**Data for germanium vacancies in crystals that contain germanium: maximum shift of a host atom and outward shift of the neighbours**

The table below lists the maximum shift of a host atom and outward shift of the neighbours of 9 germanium vacancies in crystals that contain germanium, as calculated with PBE in GPAW 26.7.0.

```
crystal    crystal structure                                       defect  max. shift of a host atom (Å)  mean outward shift of neighbours (Å)
Ge5As3                 Pm-3m  Ge vacancy (next to 6 Ge), cell of 31 atoms                           0.15                                   0.2
Ge2SnTe3                  Cm   Ge vacancy (site 2 of 2), cell of 23 atoms                           0.29                                   0.1
SiGe7                   Pmm2   Ge vacancy (site 5 of 5), cell of 31 atoms                           0.32                                  -0.2
Si3Ge7                   R3m   Ge vacancy (site 2 of 7), cell of 29 atoms                           0.35                                  -0.3
CdGeAsN                 P3m1                 Ge vacancy, cell of 35 atoms                           0.40                                   0.4
SiGe5                 P6_3mc   Ge vacancy (site 1 of 5), cell of 35 atoms                           0.42                                  -0.4
Si2GeC                 P-4m2                 Ge vacancy, cell of 31 atoms                           0.46                                  -0.3
Si5Ge8Sn3                 Cm   Ge vacancy (site 5 of 8), cell of 31 atoms                           2.08                                  -0.5
SiGe9                    R3m   Ge vacancy (site 5 of 9), cell of 29 atoms                           2.19                                  -0.6
```

A larger maximum shift of a host atom tends to go with a smaller outward shift of the neighbours in this table. The Ge vacancy in CdGeAsN and the Ge vacancy in Ge2SnTe3 run against this tendency. Although the Ge vacancy in CdGeAsN has the larger maximum shift of a host atom (0.40 Å, compared with 0.29 Å for the Ge vacancy in Ge2SnTe3), its outward shift of the neighbours of 0.4 Å is larger than the 0.1 Å of the Ge vacancy in Ge2SnTe3.